### Computed substitution energy and change in volume per atom for tantalum-doped crystals

For 13 tantalum-doped crystals, the substitution energy and change in volume per atom were calculated with PBE+D3(BJ) in VASP 6.6.1 and are given below.

| crystal | crystal structure | defect | substitution energy (eV) | change in volume (%) |
|---|---|---|---|---|
| ZrHfTeS3 | P3m1 | Ta-doped, cell of 24 atoms | 2.2 | -2.081 |
| ZrSe2 | CdI2 type | Ta-doped, cell of 27 atoms | 1.8 | -2.074 |
| ZrSnTe2S2 | P3m1 | Ta-doped, cell of 24 atoms | 2.1 | -1.705 |
| ZrCl3 | P6_3/mcm | Ta-doped, cell of 24 atoms | 3.0 | -1.605 |
| Hf4Te3Se3S2 | P3m1 | Ta-doped, cell of 36 atoms | 1.8 | -1.286 |
| PtSnS4 | P3m1 | Ta-doped, cell of 36 atoms | -1.4 | -0.383 |
| TiSnSeS3 | P3m1 | Ta-doped, cell of 24 atoms | 0.8 | 0.193 |
| NbWTe2Se2 | P3m1 | Ta-doped, cell of 24 atoms | 0.2 | 0.202 |
| NbMoS4 | Pmma | Ta-doped, cell of 24 atoms | 0.0 | 0.230 |
| W4Se7S | P3m1 | Ta-doped, cell of 36 atoms | -0.9 | 0.255 |
| NbMoSe4 | P-6m2 | Ta-doped, cell of 24 atoms | -0.5 | 0.466 |
| W4TeS7 | P3m1 | Ta-doped, cell of 36 atoms | -0.8 | 0.539 |
| WMoSeS3 | P3m1 | Ta-doped, cell of 24 atoms | -0.6 | 0.562 |

Of all entries, the substitution energy is highest for Ta-doped ZrCl3, at 3.0 eV, and lowest for Ta-doped PtSnS4, at -1.4 eV. Where the substitution energy is higher, the change in volume per atom is usually smaller. Ta-doped NbMoSe4 and Ta-doped PtSnS4 do not follow this: Ta-doped NbMoSe4 has the higher substitution energy (-0.5 eV against -1.4 eV), but its change in volume per atom is larger (0.466 % against -0.383 %). The mean substitution energy is 2.3 eV for the 4 crystals that contain zirconium and -0.2 eV for all others.

The defects are neutral, and their energies are for atoms exchanged with the pure elements.